# Computed change in volume per atom and distance to the site's neighbours of point defects in crystals that contain gallium

Below are 15 point defects in crystals that contain gallium with their change in volume per atom and distance to the site's neighbours. Each value was calculated in UPET 0.3.1 with PET-OMAD-S+D3(BJ).

| crystal | crystal structure | defect | change in volume (%) | mean distance to neighbours (Å) |
|---|---|---|---|---|
| AlGa6InN8 | P-42m | 12.5% C | 1.278 | 2.002 |
| GaIn2As3 | I-4m2 | S-doped, cell of 30 atoms | -0.386 | 2.540 |
| AlGa2SbAs2 | P3m1 | 12.5% Zn | -0.566 | 2.499 |
| Al2GaN3 | P3m1 | In-doped, cell of 48 atoms | 1.457 | 2.074 |
| Al7GaAs4P4 | Pmm2 | 25% Ge | 0.726 | 2.429 |
| GaAs | zinc blende | 6.25% Si | -0.094 | 2.355 |
| GaAgBrN | R3m | Si-doped, cell of 28 atoms | -1.490 | 1.769 |
| Ga3As2P | P3m1 | C-doped, cell of 24 atoms | -3.870 | 2.037 |
| Ga3SbAs2 | P3m1 | Ge-doped, cell of 24 atoms | -0.041 | 2.398 |
| ZnGaNO | Pca2_1 | Ti-doped, cell of 32 atoms | 0.515 | 1.900 |
| AlGa3Sb2As2 | Pmm2 | 12.5% Ge | 0.126 | 2.414 |
| GaIn3SbP3 | Pmm2 | 8.33% Sn | 0.232 | 2.645 |
| GaInO3 | R32 | 4.17% H | 0.492 | 1.958 |
| AlGa3P4 | P-42m | 8.33% Si, +2.4% biaxial strain in the (001) plane | -0.472 | 2.284 |
| AlGa3O6 | Cm | Sc-doped, cell of 30 atoms | 1.115 | 1.952 |

The change in volume per atom does not follow the distance to the site's neighbours in any clear way in these data. Among these crystals, the distance to the site's neighbours of GaIn3SbP3 with 8.33% Sn is largest, at 2.645 Å. The distance to the site's neighbours of Si-doped GaAgBrN is smallest, at 1.769 Å.